Table of mean nearest-neighbour distance and surface energy for films with (0001) faces

Below are calculated mean nearest-neighbour distance and surface energy for 8 films with (0001) faces. The values come from MEAM calculations run in LAMMPS.

```
crystal,crystal structure,film,mean nearest-neighbour distance (Å),surface energy (J/m²)
Fe2Ni(0001),CdI2 type,9.7 Å,2.40,2.294
Ti(0001),hcp,11.5 Å,2.90,2.144
Co(0001),hcp,6.0 Å,2.46,2.101
MnFe2Ni9(0001),P-3m1,18.2 Å,2.49,1.819
CoNi2(0001),CdI2 type,18.0 Å,2.47,1.579
Ag(0001),P6_3/mmc,7.0 Å,2.84,0.826
Li(0001),R-3m,7.4 Å,3.02,0.369
Pb(0001),hcp,14.6 Å,3.43,0.354
```

A higher surface energy mostly goes with a smaller mean nearest-neighbour distance. Compare Ti(0001) and CoNi2(0001): surface energy 2.144 J/m² and 1.579 J/m², mean nearest-neighbour distance 2.90 Å and 2.47 Å. Despite the higher surface energy, Ti(0001) has the larger mean nearest-neighbour distance. Crystals that contain nickel, 3 in total, average 1.897 J/m² in surface energy. The remaining crystals average 1.159 J/m². Fe2Ni(0001) marks the upper end of the surface energy range with 2.294 J/m², and Pb(0001) the lower end with 0.354 J/m².